# Crystals of four elements, calculated longitudinal speed of sound, transverse speed of sound and minimum direct gap

For 8 crystals of four elements, the longitudinal speed of sound, transverse speed of sound and minimum direct gap were calculated at the PBEsol level in VASP 6.6.1. The results are tabulated below.

```json
[
  {"crystal": "CsPbBr2Cl", "structure": "P4/mmm", "longitudinal speed of sound (km/s)": 2.8, "transverse speed of sound (km/s)": 1.414, "minimum direct gap (eV)": 1.5},
  {"crystal": "CsMo2BiO8", "structure": "P-3m1", "longitudinal speed of sound (km/s)": 2.9, "transverse speed of sound (km/s)": 1.547, "minimum direct gap (eV)": 3.5},
  {"crystal": "BaNa4S2Cl2", "structure": "P4/mmm", "longitudinal speed of sound (km/s)": 3.8, "transverse speed of sound (km/s)": 1.804, "minimum direct gap (eV)": 2.4},
  {"crystal": "Zn2AlAgTe4", "structure": "I-42m", "longitudinal speed of sound (km/s)": 3.7, "transverse speed of sound (km/s)": 1.927, "minimum direct gap (eV)": 1.1},
  {"crystal": "SrGaSiH", "structure": "P3m1", "longitudinal speed of sound (km/s)": 5.2, "transverse speed of sound (km/s)": 3.250, "minimum direct gap (eV)": 1.1},
  {"crystal": "Zn2GeSnO6", "structure": "C2/m", "longitudinal speed of sound (km/s)": 6.0, "transverse speed of sound (km/s)": 3.394, "minimum direct gap (eV)": 1.6},
  {"crystal": "LuY2ScO6", "structure": "P-6m2", "longitudinal speed of sound (km/s)": 6.5, "transverse speed of sound (km/s)": 3.396, "minimum direct gap (eV)": 3.2},
  {"crystal": "SiGe2SnO8", "structure": "Cmmm", "longitudinal speed of sound (km/s)": 8.2, "transverse speed of sound (km/s)": 4.655, "minimum direct gap (eV)": 1.8}
]
```

Across these crystals, the minimum direct gap gave no useful indication of the longitudinal speed of sound. The 4 crystals that contain oxygen had a mean minimum direct gap of 2.5 eV, the others one of 1.5 eV.